**Calculated band gap, Debye temperature and Young's modulus of crystals that contain lead**

The table below lists the band gap, Debye temperature and Young's modulus of 12 crystals that contain lead. All values were calculated with PBEsol in the unnamed code.

```
crystal        structure  band gap (eV)  elastic Debye temperature (K)  Young's modulus (GPa)
Si5PbN8             R-3m           0.96                          887.4                  452.1
BaSn2PbO6         P4/mmm           1.16                          458.8                  227.4
KNaLi6Pb2O8           P1           1.57                          361.4                   79.5
La2TiPbO6            R-3           2.04                          330.5                  110.6
Cd5PbS6             C2/m           0.32                          279.1                   89.3
SrPb2F6            P-3m1           4.64                          259.8                   72.0
SnPb5Se2S4          Cmmm           0.00                          224.3                   78.3
Pb7Te2S5            C2/m           0.23                          210.2                   74.6
CdCu2PbTeS3           Cm           0.00                          204.7                   49.4
Rb2PbO2       P2_12_12_1           2.40                          169.5                   30.6
CsRb3Pb4Br12          Pm           2.70                          120.2                   18.8
YPb3          Cu3Au type           0.00                          119.6                   34.3
```

Sorting by Debye temperature does not put the band gap values into any recognisable order. With a Debye temperature of 120.2 K for CsRb3Pb4Br12 and 119.6 K for YPb3, the two crystals are almost alike in this respect, yet their band gap differs markedly, 2.70 eV compared with 0.00 eV. Splitting the table into the 4 crystals that contain sulfur and the rest gives mean band gap values of 0.14 eV and 1.93 eV.